The table below lists the density of states near the Fermi level, formation energy and volume per atom of 8 crystals of two elements, all calculated with LAK in VASP.

| crystal | DOS within 0.2 eV of the Fermi level (states/eV per atom) | formation energy (eV/atom) | volume per atom (Å³) |
|---|---|---|---|
| NbMo (Cmm2) | 0.7 | −0.06 | 17.504 |
| Nb2W3 (I4/mmm) | 0.5 | −0.01 | 17.227 |
| NbSi (Cmmm) | 0.5 | −0.29 | 16.065 |
| PtSb (rock salt) | 0.5 | −0.30 | 21.941 |
| NbGe2 (I4/mmm) | 0.3 | −0.17 | 16.858 |
| LiZn (CsCl type) | 0.3 | −0.14 | 14.593 |
| AlP (WC type) | 0.2 | −0.02 | 16.564 |
| MoC (WC type) | 0.2 | −0.13 | 10.590 |

Crystals with a larger volume per atom tend to have a higher density of states near the Fermi level as well, though not in every case. The trend does not hold for NbGe2 and NbSi. NbGe2 has a larger volume per atom than NbSi (16.858 Å³ and 16.065 Å³). Its density of states near the Fermi level of 0.3 states/eV per atom is still lower than the 0.5 states/eV per atom of NbSi.